# Lithium interstitials: computed defect formation energy and maximum shift of a host atom

For 18 lithium interstitials, the defect formation energy and maximum shift of a host atom were calculated with PBE using VASP 6.6.1. The values are given below.

```
crystal,crystal structure,defect,defect formation energy (eV),max. shift of a host atom (Å)
LiBiF6,R-3,"Li interstitial, cell of 33 atoms",-4.294,0.25
KNaBr2F8,I422,"Li interstitial, cell of 25 atoms",-2.508,1.19
TiO2,Pnma,"Li interstitial, cell of 25 atoms",-1.090,0.34
LiTi2O4,spinel,"Li interstitial, cell of 29 atoms",-0.336,1.32
SnTe,rock salt,"Li interstitial, cell of 33 atoms",-0.270,0.27
Ga2SbP,P-4m2,"Li interstitial, cell of 33 atoms",-0.119,0.10
Si6Ge7Sn,R3m,"Li interstitial, cell of 43 atoms",0.134,0.11
AlGa2InO6,R3,"Li interstitial, cell of 41 atoms",0.432,0.30
TaSiC2,P6_3mc,"Li interstitial, cell of 33 atoms",0.469,0.13
ZnSiN2,R3m,"Li interstitial, cell of 29 atoms",0.531,2.01
Zn5CdS6,P3m1,"Li interstitial, cell of 37 atoms",0.592,0.10
Mg4CdS5,R3m,"Li interstitial, cell of 31 atoms",0.633,0.15
FeAs2,Pnnm,"Li interstitial, cell of 25 atoms",1.016,0.27
Si3Ge3N8,P-6,"Li interstitial, cell of 29 atoms",1.262,0.25
NiO,R-3m,"Li interstitial, cell of 29 atoms",1.493,0.28
Sc4AlN5,R-3m,"Li interstitial, cell of 41 atoms",1.957,0.26
Si3N4,P6_3/m,"Li interstitial, cell of 29 atoms",2.219,0.07
FeSi,P2_13,"Li interstitial, cell of 33 atoms",3.745,0.35
```

Within this table, defect formation energy cannot be predicted from maximum shift of a host atom in any evident way. In terms of maximum shift of a host atom, the Li interstitial in ZnSiN2 comes out on top with 2.01 Å, and the Li interstitial in Si3N4 at the bottom with 0.07 Å.

Neutral defects are assumed throughout, and atoms added or removed are exchanged with the pure elements.